## Data set on crystals of space group P6/mmm: elastic constant C33 and transverse speed of sound

For 11 crystals of space group P6/mmm, the elastic constant C33 and transverse speed of sound were computed with PET-OMAD-S using UPET, and the results are collected in the following table.

| crystal | C33 (GPa) | transverse speed of sound (km/s) |
|---|---|---|
| TiB2 | 444 | 7.4 |
| LiPt5 | 423 | 2.3 |
| ScB2 | 329 | 7.0 |
| TaAl2 | 280 | 2.6 |
| CdCu5 | 214 | 2.3 |
| SrGa2Au3 | 158 | 1.6 |
| YGa2 | 101 | 2.9 |
| BaSi2 | 87 | 1.9 |
| LaHg2 | 63 | 1.5 |
| NaHg2 | 44 | 1.1 |
| Na2Tl | 39 | 1.2 |

The transverse speeds of sound range from 1.1 km/s for NaHg2 to 7.4 km/s for TiB2. The elastic constants C33 roughly follow the transverse speeds of sound, with the higher elastic constants C33 found mostly among the crystals of higher transverse speed of sound. A counterexample is YGa2, whose transverse speed of sound (2.9 km/s) is higher than that of LiPt5 (2.3 km/s) but whose elastic constant C33 (101 GPa) is lower than the value for LiPt5 (423 GPa).